**The minimum direct gap and ionisation energy of films with (11-20) faces that contain phosphorus**

The minimum direct gap and ionisation energy of 9 films with (11-20) faces that contain phosphorus are shown below. They were computed with VASP at the HSE06+D3(BJ) level. All structures were first relaxed with PBEsol. The values were then calculated on these structures.

```
crystal              crystal structure                    film  minimum direct gap (eV)  ionisation energy (eV)
AlTlAsP(11-20)                    P3m1                   4.1 Å                      2.6                     5.9
Al2PN(11-20)                      P3m1                   5.2 Å                      2.5                     5.9
AlGaPN(11-20)                     P3m1                   5.2 Å                      2.2                     5.9
GaInAsP(11-20)                    P3m1                   8.1 Å                      2.2                     5.6
AlGa3As2P2(11-20)                  R3m                   9.8 Å                      2.0                     5.7
GaInSbP(11-20)                    P3m1                   8.4 Å                      1.9                     5.3
AlGaSbP(11-20)                    P3m1                   8.2 Å                      1.9                     5.4
Zn2Si2Sb2AsP(11-20)                  –   8 Å, P at the surface                      1.2                     5.4
In2B2SbP3(11-20)                     –  7 Å, Sb at the surface                      1.1                     5.0
```

The table shows a tendency. The larger the minimum direct gap, the higher the ionisation energy, in most cases. GaInSbP(11-20) and Zn2Si2Sb2AsP(11-20) are an exception. GaInSbP(11-20) has the larger minimum direct gap (1.9 eV against 1.2 eV). Yet its ionisation energy is lower, at 5.3 eV against 5.4 eV. The table holds 4 crystals that contain antimony. The mean minimum direct gap is 1.5 eV for these and 2.3 eV for the rest. The minimum direct gap of AlTlAsP(11-20) is 2.6 eV. This is the largest value in the table. The minimum direct gap of In2B2SbP3(11-20) is the smallest, at 1.1 eV.